**Electron affinity, minimum direct gap and ionisation energy across a set of films with (11-20) faces**

I ran PW91 calculations in GPAW 26.7.0 for 17 films with (11-20) faces, and the table gives the resulting electron affinity, minimum direct gap and ionisation energy. I used structures that had been relaxed beforehand with PBE.

| crystal | crystal structure | film | electron affinity (eV) | minimum direct gap (eV) | ionisation energy (eV) |
|---|---|---|---|---|---|
| NaHClF(11-20) | R3m | 10.2 Å | 2.216 | 4.8 | 6.991 |
| Li2TaSbO6(11-20) | R-3 | 5.2 Å | 4.134 | 2.4 | 6.569 |
| Ga2S3(11-20) | R-3c | 6.2 Å | 5.043 | 1.2 | 6.219 |
| MgZn3Se2S2(11-20) | P3m1 | 4.0 Å | 3.153 | 3.1 | 6.215 |
| GaInS3(11-20) | R3c | 12.9 Å | 4.871 | 1.3 | 6.196 |
| Zn2TeSe(11-20) | R3m | 4.2 Å | 3.342 | 2.3 | 5.678 |
| GaAlP2(11-20) | P3m1 | 7.8 Å | 3.687 | 2.0 | 5.660 |
| AlGaAsN(11-20) | R3m | 3.5 Å | 3.330 | 2.2 | 5.490 |
| InN(11-20) | wurtzite | 7.2 Å | 4.900 | 0.6 | 5.429 |
| Ga2PN(11-20) | P3m1 | 3.6 Å | 3.101 | 2.3 | 5.394 |
| AlIn2AsP2(11-20) | P3m1 | 8.3 Å | 3.831 | 1.4 | 5.270 |
| AgBiS2(11-20) | R-3m | 4.0 Å | 3.492 | 1.4 | 4.876 |
| AlGa2Sb3(11-20) | P3m1 | 4.4 Å | 3.631 | 1.4 | 4.786 |
| GaInSbAs(11-20) | P3m1 | 8.7 Å | 3.828 | 0.9 | 4.757 |
| SiSn(11-20) | R-3m | 6.4 Å, H-capped | 3.493 | 1.3 | 4.753 |
| In2BiSb(11-20) | R3m | 7.2 Å | 4.006 | 0.3 | 4.271 |
| Li4IN(11-20) | R-3m | 7.7 Å | 2.254 | 1.7 | 3.927 |

The minimum direct gap ranged from 0.3 eV for In2BiSb(11-20) up to 4.8 eV for NaHClF(11-20). The electron affinity and the minimum direct gap tended to move in opposite directions: where the electron affinity was larger, the minimum direct gap was mostly smaller. Li2TaSbO6(11-20) and AgBiS2(11-20) did not fit this. The electron affinity of Li2TaSbO6(11-20) was larger (4.134 eV against 3.492 eV), but its minimum direct gap was larger, 2.4 eV against 1.4 eV. With almost equal electron affinity, 2.216 eV for NaHClF(11-20) and 2.254 eV for Li4IN(11-20), the two still differed clearly in minimum direct gap, 4.8 eV against 1.7 eV. The 5 crystals that contain indium had a mean minimum direct gap of 0.9 eV, against 2.2 eV for the rest.